We calculated minimum direct gaps for 8 crystals of space group P4/mmm with PBE+rVV10L, using VASP 6.6.1. The table gives the results. The underlying structures come from a prior relaxation with PBEsol. The mean atomic mass is not a calculated result but follows from the formula.

| crystal | mean atomic mass (u) | minimum direct gap (eV) |
|---|---|---|
| SrCaHf2O6 | 58.1 | 3.8 |
| SrCaZr2O6 | 40.6 | 3.4 |
| Ba2HfTiO6 | 59.7 | 2.0 |
| Ba3ZrTi2O9 | 49.5 | 1.9 |
| La2YScO6 | 50.8 | 1.9 |
| SrCaSn2O6 | 46.1 | 1.7 |
| Ti2SiPbO6 | 42.7 | 1.6 |
| Ti2SnPbO6 | 51.8 | 1.0 |

The largest minimum direct gap is found for SrCaHf2O6 and the smallest minimum direct gap for Ti2SnPbO6, at 3.8 eV and 1.0 eV. The mean atomic mass varies without clear regard to the minimum direct gap. The 3 crystals that contain calcium have a mean minimum direct gap of 3.0 eV, the others one of 1.7 eV.

Not all of these crystals are necessarily possible to make. Calculations like these do not decide this, and some exist only on paper.